Maximum zone-centre phonon frequency without LO shift and mean nearest-neighbour distance across crystals of space group P-3m1

Here we have 13 crystals of space group P-3m1. For each one, the maximum zone-centre phonon frequency without LO shift and mean nearest-neighbour distance were calculated with PBEsol in Quantum ESPRESSO 7.5.

| crystal | max. phonon at Γ, no LO shift (cm⁻¹) | mean nearest-neighbour distance (Å) |
|---|---|---|
| Rb2BaMgP2O8 | 1091.3 | 1.8528 |
| NaLi2H3 | 1002.0 | 2.1102 |
| TaMoN2 | 605.6 | 2.1834 |
| AlIn2N3 | 605.3 | 2.1988 |
| ZrMoN2 | 573.0 | 2.2049 |
| Mg2PbN2 | 463.9 | 2.2551 |
| Al3NiCu2 | 336.7 | 2.4998 |
| Ca3P2 | 274.9 | 2.8598 |
| SrMg2As2 | 268.6 | 2.7691 |
| BaSr2S3 | 255.3 | 3.0268 |
| Y2Se3 | 206.2 | 2.8200 |
| CaCd2As2 | 185.0 | 2.7624 |
| SrAg2Se2 | 166.3 | 2.7758 |

The maximum zone-centre phonon frequency without LO shift and the mean nearest-neighbour distance tend to go opposite ways. A higher maximum zone-centre phonon frequency without LO shift usually comes with a smaller mean nearest-neighbour distance. There can be exceptions. Ca3P2 and CaCd2As2 break the pattern. The maximum zone-centre phonon frequency without LO shift of Ca3P2 is higher: 274.9 cm⁻¹ against 185.0 cm⁻¹. But its mean nearest-neighbour distance is larger: 2.8598 Å against 2.7624 Å.